# Table of work function and density of states near the Fermi level for films with (11-20) faces

Listed here are 15 films with (11-20) faces and their work function and density of states near the Fermi level, each value calculated by SIESTA 5.4.2 with WC. The input structures are PBE relaxed structures.

| crystal | crystal structure | film | work function (eV) | DOS within 0.2 eV of the Fermi level (states/eV per atom) |
|---|---|---|---|---|
| CoNi2Si6(11-20) | P-3m1 | 7.6 Å | 4.8 | 0.29 |
| Si2GeC(11-20) | R3m | 5.2 Å | 4.8 | 0.32 |
| InAg(11-20) | WC type | 6.5 Å | 4.0 | 0.40 |
| Ti2CN(11-20) | R-3m | 9.1 Å | 3.4 | 0.47 |
| PtTe(11-20) | R-3m | 7.9 Å | 4.9 | 0.48 |
| NbVN2(11-20) | P3m1 | 7.8 Å | 3.8 | 0.55 |
| ZrHfN2(11-20) | P-6m2 | 6.3 Å | 3.2 | 0.57 |
| TaN(11-20) | WC type | 5.9 Å | 4.1 | 0.57 |
| ScVC2(11-20) | R-3m | 4.6 Å | 3.7 | 0.58 |
| TaW2MoN4(11-20) | P3m1 | 7.2 Å | 4.1 | 0.59 |
| Mn2BiSb(11-20) | P-6m2 | 4.2 Å | 4.4 | 0.64 |
| ZrNbSiB(11-20) | R3m | 5.1 Å | 3.7 | 0.67 |
| ZnCo3Si5(11-20) | P3m1 | 3.8 Å | 4.5 | 0.68 |
| PdBi(11-20) | NiAs type | 6.5 Å | 4.3 | 0.83 |
| CoAg(11-20) | R-3m | 4.1 Å | 4.1 | 1.16 |

Density of states near the Fermi level and work function are not clearly related here. Similar density of states near the Fermi level, different work function: ZrNbSiB(11-20) at 0.67 states/eV per atom and 3.7 eV, ZnCo3Si5(11-20) at 0.68 states/eV per atom and 4.5 eV.